### Single layers and their calculated work function, mean nearest-neighbour distance and in-plane Young's modulus

Calculated values of the work function, mean nearest-neighbour distance and in-plane Young's modulus are reported for 6 single layers. SIESTA was used throughout, with PBE as the method.

| crystal | work function (eV) | mean nearest-neighbour distance (Å) | in-plane Young's modulus (N/m) |
|---|---|---|---|
| MoSe2 | 4.6 | 2.569 | 103 |
| HfTe2 | 4.7 | 2.907 | 47 |
| NbSe2 | 4.9 | 2.634 | 69 |
| FeBrCl | 5.2 | 2.530 | 37 |
| VCl3 | 5.7 | 2.390 | 25 |
| VCrCl6 | 5.9 | 2.367 | 29 |

The lowest in-plane Young's modulus is obtained for VCl3, with 25 N/m, and the highest for MoSe2, with 103 N/m. In most cases, the in-plane Young's modulus is lower where the work function is larger. This tendency does not hold for NbSe2 and HfTe2. Although NbSe2 has the larger work function of the two (4.9 eV against 4.7 eV), its in-plane Young's modulus, 69 N/m, is higher than that of HfTe2, 47 N/m. When the crystals are grouped, the 3 that contain chlorine show a mean in-plane Young's modulus of 30 N/m, while the remainder show 73 N/m.